Table of elastic constant C11, minimum optical phonon frequency and elastic constant C33 for crystals of space group P4/mmm

The table lists the elastic constant C11, minimum optical phonon frequency and elastic constant C33 of 12 crystals of space group P4/mmm, which we calculate with PBEsol in VASP. We add the mean atomic mass from the formula. It is not a result of the calculations.

| crystal | C11 (GPa) | min. optical phonon at Γ (cm⁻¹) | C33 (GPa) | mean atomic mass (u) |
|---|---|---|---|---|
| ZrMoC2 | 508.1 | 175.4 | 660.53 | 52.80 |
| LiGaO2 | 316.2 | 126.4 | 538.23 | 27.17 |
| Ru2SiGe | 479.8 | 118.9 | 465.12 | 75.71 |
| FeCo2Pt3 | 469.6 | 69.0 | 344.05 | 126.49 |
| Sr2ZrTiO6 | 309.3 | -251.7 | 340.18 | 41.03 |
| Zr3Pd5 | 203.8 | 58.7 | 281.01 | 100.72 |
| HfTeF2 | 231.0 | -108.3 | 264.78 | 86.02 |
| TiCu2Au | 154.1 | 122.8 | 202.46 | 92.98 |
| LiInPt2 | 214.4 | 97.8 | 199.31 | 127.98 |
| HgPbSe2 | 86.3 | 24.0 | 117.14 | 141.43 |
| CdHgTeS | 102.2 | -41.7 | 93.82 | 118.16 |
| RbIBr2 | 10.3 | -31.0 | 57.81 | 93.04 |

- Crystals with a higher elastic constant C11 mostly have a higher elastic constant C33 as well.
- Ru2SiGe and LiGaO2 go against this tendency. The elastic constant C11 of Ru2SiGe is higher (479.8 GPa against 316.2 GPa), yet its elastic constant C33 is lower (465.12 GPa against 538.23 GPa).
- The mean elastic constant C33 comes to 427.24 GPa for the 3 crystals that contain zirconium and to 253.64 GPa for the others.

The table reports each imaginary frequency with a minus sign, so any negative entry signals that the structure is unstable in this form.